# Crystals that contain lead: mean nearest-neighbour distance and band gap

Listed below are 10 crystals that contain lead, each with its mean nearest-neighbour distance and band gap, all calculated with SCAN+rVV10 as implemented in VASP.

| crystal | structure | mean nearest-neighbour distance (Å) | band gap (eV) |
|---|---|---|---|
| ScTaPb2O6 | Pmm2 | 2.0417 | 2.8 |
| TaPb2BiO6 | Pmm2 | 2.0797 | 1.5 |
| HfPbO4 | I4_1md | 2.0811 | 1.2 |
| PbS | rock salt | 2.9657 | 0.5 |
| HfPb3O8 | Immm | 2.1000 | 0.3 |
| PbSe2 | Pbcn | 2.6099 | 0.2 |
| HgPb5Se2S4 | P-6m2 | 2.8235 | 0.2 |
| HgPbTe2 | P4/mmm | 3.1162 | 0.0 |
| CdPbS2 | P4/mmm | 2.8482 | 0.0 |
| AlPbP | P3m1 | 2.4834 | 0.0 |

The band gap and the mean nearest-neighbour distance move in opposite directions in most cases, though not in every pair of crystals. PbS departs from this trend. Its band gap is larger than that of AlPbP (0.5 eV against 0.0 eV), yet its mean nearest-neighbour distance is larger (2.9657 Å against 2.4834 Å). The mean nearest-neighbour distance is largest for HgPbTe2, at 3.1162 Å, and smallest for ScTaPb2O6, at 2.0417 Å.